### Calculated band gaps for a set of crystals of three elements

The band gaps of 11 crystals of three elements were determined by GLLB-SC calculations in GPAW 26.7.0 and are presented below. The crystal structures entering these calculations had been optimized with PBEsol. The mean atomic mass listed in the table is derived from the composition rather than from the calculations.

| crystal | structure | band gap (eV) | mean atomic mass (u) |
|---|---|---|---|
| ZrSnSe4 | I-4 | 1.79 | 88 |
| ZnCd7S8 | P3m1 | 2.49 | 69 |
| B4Sb3P | P-43m | 1.22 | 55 |
| Ca2BrN | R-3m | 4.89 | 44 |
| MgZn2S3 | P3m1 | 4.07 | 42 |
| Ga3AlN4 | Cm | 3.93 | 37 |
| Al2InN3 | I-4m2 | 3.12 | 35 |
| ZrTiO4 | Pc | 5.22 | 34 |
| ScAlO3 | R3m | 7.28 | 24 |
| ScAl2N3 | P3m1 | 5.43 | 23 |
| LiBO2 | P2_1/c | 9.63 | 12 |

- Of all entries, LiBO2 shows the largest band gap, 9.63 eV, whereas the band gap of B4Sb3P, 1.22 eV, is the smallest.
- The data indicate an inverse tendency: where the mean atomic mass is higher, the band gap is mostly smaller.
- One departure from the trend concerns Ca2BrN and Al2InN3: the mean atomic mass of Ca2BrN is higher (44 u versus 35 u), yet its band gap (4.89 eV) is larger than that of Al2InN3 (3.12 eV).
- The 3 crystals that contain oxygen have a mean band gap of 7.38 eV, compared with 3.37 eV for the remaining entries.